# A table of band gap, density and mean nearest-neighbour distance for crystals that contain oxygen

To get a feel for how such data can be read, we start from a table of 10 crystals that contain oxygen. Their band gap, density and mean nearest-neighbour distance were calculated with LDA in SIESTA.

\begin{tabular}{lrrrr}
\hline
crystal & structure & band gap (eV) & density (g/cm³) & mean nearest-neighbour distance (Å) \\
\hline
Sc2Ge2O7 & C2/m & 4.2 & 4.300 & 1.8107 \\
VBO4 & Cmmm & 0.0 & 4.426 & 1.7263 \\
Be3CdO4 & Pm & 1.9 & 4.643 & 1.6518 \\
Y2GaInO6 & P-6m2 & 2.3 & 5.879 & 2.0486 \\
ZrWO5 & Pm & 0.4 & 6.433 & 1.8860 \\
AlAgO2 & P6\_3/mmc & 1.7 & 6.469 & 1.9472 \\
Ba2NbFeO6 & P4/mmm & 0.0 & 6.809 & 2.1237 \\
HfSiGe2O8 & Cmm2 & 2.1 & 6.875 & 1.8436 \\
YTaO4 & C2/c & 3.9 & 7.871 & 1.9514 \\
GaAu2BiO4 & P-3m1 & 0.4 & 10.842 & 2.0672 \\
\hline
\end{tabular}

It is worth checking whether the band gap and the mean nearest-neighbour distance are related, but in this table there is no clear connection between them.